# Films that contain tin and their calculated work function and surface energy

The table below lists the work function and surface energy of 19 films that contain tin, calculated at the PBE level with GPAW 26.7.0.

\begin{tabular}{lrrrr}
\hline
crystal & crystal structure & film & work function (eV) & surface energy (J/m²) \\
\hline
HfSnO4(100) & Cmmm & 3.4 Å & 6.124 & 1.512 \\
IrSn(11-20) & NiAs type & 6.1 Å & 4.678 & 1.401 \\
NiCu2Sn(001) & Cmcm & 8.7 Å & 4.559 & 0.985 \\
Cu3Sn(0001) & P6\_3/mmc & 10.8 Å & 4.539 & 0.906 \\
CdPt2Sn(11-20) & P-6m2 & 8.3 Å & 4.525 & 0.903 \\
CuAuSn2(10-10) & P-3m1 & 11.2 Å & 4.316 & 0.630 \\
InNiAuSn(11-20) & P3m1 & 4.2 Å & 4.273 & 0.806 \\
CuAgAu2Sn2(100) & Immm & 6.0 Å & 4.217 & 0.762 \\
SnSb(100) & P4/mmm & 18.6 Å & 4.214 & 0.400 \\
GeSn(010) & Fmmm & 8.2 Å & 4.214 & 0.447 \\
AuPdSn2(11-20) & P-3m1 & 6.4 Å & 4.166 & 0.748 \\
GaAg2Sn(11-20) & P-6m2 & 9.7 Å & 4.154 & 0.326 \\
GeSn2Pb3(11-20) & P3m1 & 9.5 Å & 4.124 & 0.416 \\
PtSn2(111) & fluorite & 3.8 Å & 4.105 & 0.578 \\
LiPd2Sn(110) & Heusler & 6.7 Å & 4.070 & 0.876 \\
InAgSn(010) & Cm & 4.3 Å & 4.058 & 0.447 \\
Sr2SnBiP2(110) & P4mm & 9.4 Å & 3.639 & 0.362 \\
SrSnN2(100) & P4/nmm & 6.0 Å & 3.590 & 0.881 \\
Na2AgSn(10-10) & P6\_3/mmc & 4.2 Å & 2.879 & 0.422 \\
\hline
\end{tabular}

Across the table, the surface energy generally follows the work function: where the work function is larger, the surface energy is usually higher too. This trend does not hold for every pair, however. Of SnSb(100) and SrSnN2(100), SnSb(100) has the larger work function (4.214 eV against 3.590 eV), yet its surface energy (0.400 J/m²) is lower than that of SrSnN2(100) (0.881 J/m²). The work function ranges from 2.879 eV for Na2AgSn(10-10) to 6.124 eV for HfSnO4(100). The work function of Sr2SnBiP2(110) (3.639 eV) is close to that of SrSnN2(100) (3.590 eV), yet the two differ markedly in surface energy, with 0.362 J/m² against 0.881 J/m².